This brief records the elastic constant C11, bulk modulus and mean nearest-neighbour distance calculated for 16 crystals that contain tungsten. All values came from r2SCAN calculations run in the unnamed code.

```
crystal    structure  C11 (GPa)  bulk modulus (GPa)  mean nearest-neighbour distance (Å)
WPbO4       I4_1/amd      116.4                71.0                                1.908
HfAl2W3C2       P3m1      344.1               203.9                                2.296
Ti3Al2W3         R32      272.1               180.9                                2.568
ZrVWC2           R3m      436.3               239.5                                2.135
VWGe            I4mm      306.9               220.6                                2.659
WMoGe            R3m      272.4               197.9                                2.668
WB          I4_1/amd      599.5               361.1                                2.102
Ni4W            I4/m      368.2               262.1                                2.509
TiTaRuW        F-43m      377.7               243.4                                2.723
TaWGe4        P4/mmm      297.5               176.1                                2.715
WSi2          P6_422      465.8               237.7                                2.563
TiAl6W        P4/mmm      239.6               137.1                                2.686
WO3           P6/mmm      406.1               194.1                                1.900
Rb2WCl6        Fm-3m       22.4                15.5                                2.631
Ti2TaW       Heusler      200.7               175.3                                2.781
NbAl10W         P312      244.1               128.6                                2.755
```

Of all entries, WB gave the highest bulk modulus (361.1 GPa) and Rb2WCl6 the lowest (15.5 GPa). Where the elastic constant C11 was higher, the bulk modulus was usually higher too. WSi2 (elastic constant C11 465.8 GPa, bulk modulus 237.7 GPa) and Ni4W (elastic constant C11 368.2 GPa, bulk modulus 262.1 GPa) did not fit: the crystal with the higher elastic constant C11 had the lower bulk modulus. WO3 and VWGe did not follow the tendency either. Although WO3 had the higher elastic constant C11, 406.1 GPa to 306.9 GPa, its bulk modulus of 194.1 GPa was lower than the 220.6 GPa found for VWGe.